# The electron affinity, band gap and ionisation energy of single layers

Calculations with WC in GPAW gave the electron affinity, band gap and ionisation energy of 16 single layers, which are collected in the table below. The structures used here had previously been relaxed with r2SCAN.

| crystal | electron affinity (eV) | band gap (eV) | ionisation energy (eV) |
|---|---|---|---|
| ZrHfO4 | 3.76 | 4.29 | 8.1 |
| CdBr2 | 4.00 | 3.24 | 7.2 |
| CdPb2Br6 | 3.97 | 2.91 | 6.9 |
| AlSe | 3.31 | 1.99 | 5.3 |
| SiAs | 3.54 | 1.82 | 5.4 |
| W2MoSe2S4 | 4.01 | 1.62 | 5.6 |
| GeAs | 3.60 | 1.55 | 5.2 |
| W2MoTe2Se2S2 | 3.78 | 1.38 | 5.2 |
| PtSnSe2S2 | 4.71 | 1.28 | 6.0 |
| Sn2SeS3 | 5.25 | 1.04 | 6.3 |
| Bi2Te3 | 4.32 | 0.98 | 5.3 |
| Sc2Ge2S5 | 5.14 | 0.95 | 6.1 |
| ZrSn2S6 | 5.73 | 0.93 | 6.7 |
| Sc2Pb2S5 | 5.63 | 0.58 | 6.2 |
| HfSn3Se2S6 | 5.84 | 0.45 | 6.3 |
| Sc2Sn2S5 | 5.49 | 0.20 | 5.7 |

On the whole, where the band gap was larger, the electron affinity was smaller. This tendency did not hold for CdBr2 and GeAs. Although CdBr2 had the larger band gap (3.24 eV against 1.55 eV), its electron affinity of 4.00 eV was larger than the 3.60 eV of GeAs. The 5 crystals that contain tin had a mean electron affinity of 5.40 eV, compared with 4.10 eV for the others.